## Band gaps, calculated for crystals that contain oxygen

The table lists the band gaps of 12 crystals that contain oxygen, calculated with LDA in ABINIT 10.8.3. Structures come from an earlier relaxation with PBEsol. The mean atomic mass column follows directly from each formula and was not calculated.

| crystal | structure | mean atomic mass (u) | band gap (eV) |
|---|---|---|---|
| AlAgO2 | R3m | 41.71 | 0.00 |
| W2MoS6O3 | Cmmm | 58.67 | 0.00 |
| MgSnO2 | P-4m2 | 43.75 | 0.00 |
| WSi3O8 | C2 | 33.01 | 1.12 |
| Cs3TaNb2O9 | P4mm | 60.63 | 1.53 |
| MgZn2O3 | Cmc2_1 | 33.84 | 1.67 |
| BaO | rock salt | 76.66 | 1.78 |
| Ba2ZrPbO6 | I4/m | 66.91 | 2.11 |
| Sr2ZrTiO6 | Pmm2 | 41.03 | 2.50 |
| HfO2 | P2_1/c | 70.16 | 3.93 |
| SiO2 | P3_121 | 20.03 | 5.62 |
| KBe2BO3F2 | R-3c | 17.10 | 5.95 |

The data show no evident relation between the mean atomic mass and the band gap. AlAgO2 (41.71 u) and Sr2ZrTiO6 (41.03 u) differ little in mean atomic mass. Their band gap, however, is 0.00 eV and 2.50 eV respectively.